# Crystals that contain aluminium: computed density and volume per atom

The table lists density and volume per atom for 13 crystals that contain aluminium, calculated at the LDA level with the unnamed plane-wave code. Unlike the other columns, the mean atomic mass follows directly from the formula.

```
crystal,mean atomic mass (u),density (g/cm³),volume per atom (Å³)
AlO (zinc blende),21.49,3.244,11.00
ZnAl2O4 (spinel),26.19,4.747,9.16
Sc3AlN4 (Cmmm),27.23,4.422,10.23
AlGaO3 (R3c),28.94,5.438,8.84
MgAl14Ga (R-3m),29.49,2.991,16.37
GaAlN2 (Cm),31.18,4.868,10.63
Al2GaInN4 (I-4),36.82,5.323,11.49
AlGa3P4 (P-43m),45.01,3.791,19.71
Al4Co3Ni4 (P3m1),47.23,6.901,11.36
Al2Ni5Cu (I4/mmm),51.37,8.006,10.66
AlGa2As3 (P3m1),65.20,4.903,22.08
AlGa2InAs4 (P-42m),72.62,5.170,23.32
AlIr (R-3m),109.60,13.304,13.68
```

Among these crystals, the largest volume per atom belongs to AlGa2InAs4 and the smallest volume per atom to AlGaO3. In general, the volume per atom is larger where the mean atomic mass is higher. Compare Al2Ni5Cu with MgAl14Ga: the mean atomic mass is 51.37 u against 29.49 u, while the volume per atom is 10.66 Å³ against 16.37 Å³, so the volume per atom of Al2Ni5Cu is smaller despite its higher mean atomic mass. With mean atomic masses of 28.94 u and 29.49 u, AlGaO3 and MgAl14Ga are almost alike in mean atomic mass, yet their volumes per atom differ clearly: 8.84 Å³ against 16.37 Å³.